**Crystals of space group Fm-3m that contain chlorine compared by lattice parameter a, band gap and net spin moment per atom**

None of the numbers in this table were measured. They are the lattice parameter a, band gap and net spin moment per atom of 8 crystals of space group Fm-3m that contain chlorine, computed with r2SCAN in VASP 6.6.1.

```
crystal    a (Å)  band gap (eV)  net moment per atom (μB)
HfTiCl6     9.86            0.0                       0.2
Mg2FeCl6    9.24            0.0                       0.5
Cs2NaVCl6  10.33            0.0                       0.2
Li6MnCl8   10.27            3.5                       0.3
Cs2ReCl6   10.36            1.9                       0.3
K6MnCl8    12.39            4.0                       0.3
Na6MnCl8   11.10            3.7                       0.3
Tl2MoCl6    9.85            0.0                       0.2
```

Crystals with a larger band gap tend to have a larger lattice parameter a as well. The tendency does not hold everywhere. Compared with Cs2NaVCl6, Li6MnCl8 has a larger band gap (3.5 eV against 0.0 eV) but a smaller lattice parameter a (10.27 Å against 10.33 Å).